Refractive index, effective electron mass and band gap of crystals that contain tin

This table records the refractive index, effective electron mass and band gap obtained for 11 crystals that contain tin. All values were calculated with r2SCAN+D3(BJ)-ATM in the unnamed plane-wave code. All structures used here had been relaxed beforehand with r2SCAN.

| crystal | long-wavelength refractive index | electron mass (mₑ) | band gap (eV) |
|---|---|---|---|
| Si2GeSnO8 (P1) | 1.609 | 0.61 | 3.920 |
| Mg2GeSnO6 (C2/m) | 1.932 | 0.29 | 3.182 |
| Ge5SnN8 (Pm) | 2.236 | 0.23 | 2.056 |
| Si2Ge3SnN8 (Pm) | 2.161 | 0.31 | 2.736 |
| SiGe4SnN8 (Pm) | 2.208 | 0.27 | 2.411 |
| Mg2SiSnN4 (P2_1) | 2.185 | 0.30 | 2.786 |
| HfSn3O8 (C222) | 1.939 | 0.34 | 3.168 |
| TiSiGeSnO8 (P1) | 1.626 | 0.92 | 3.983 |
| Mg4Si2GeSnN8 (P1) | 2.134 | 0.31 | 3.315 |
| SiGeSn2O8 (C2) | 1.688 | 0.48 | 3.375 |
| Si3Ge2SnN8 (Pm) | 2.132 | 0.36 | 3.081 |

A larger band gap generally went together with a lower refractive index. Mg4Si2GeSnN8 was an exception when compared with HfSn3O8. Its band gap was larger, 3.315 eV against 3.168 eV, and yet its refractive index was higher, 2.134 against 1.939. At 3.983 eV, TiSiGeSnO8 showed the largest band gap of the table. Ge5SnN8 showed the smallest band gap, at 2.056 eV.